Tabulated are calculated volume per atom and density (PBE+D3, GPAW 26.7.0) for 8 crystals that contain silicon. The mean atomic mass is not a calculated result but follows from the formula.

```
crystal  structure  volume per atom (Å³)  density (g/cm³)  mean atomic mass (u)
SiO2           R32                 16.31              2.0                  20.0
SiO2         I-42d                 14.80              2.2                  20.0
SiO2        P6_222                 14.09              2.4                  20.0
SiO2        P6_422                 14.08              2.4                  20.0
SiO2        P3_221                 12.89              2.6                  20.0
TiSi2       P6/mmm                 13.70              4.2                  34.7
TiSi          Cmmm                 14.02              4.5                  38.0
MoSi2       I4/mmm                 13.29              6.3                  50.7
```

Where the density is higher, the volume per atom is usually smaller. The trend does not hold for TiSi and SiO2 (P3_221): with a higher density (4.5 g/cm³ against 2.6 g/cm³), TiSi has a larger volume per atom (14.02 Å³ against 12.89 Å³). TiSi is denser than SiO2 (P3_221) despite its larger volume per atom, because its mean atomic mass is higher (38.0 u against 20.0 u). Extremes of volume per atom: SiO2 (R32) at 16.31 Å³ and SiO2 (P3_221) at 12.89 Å³.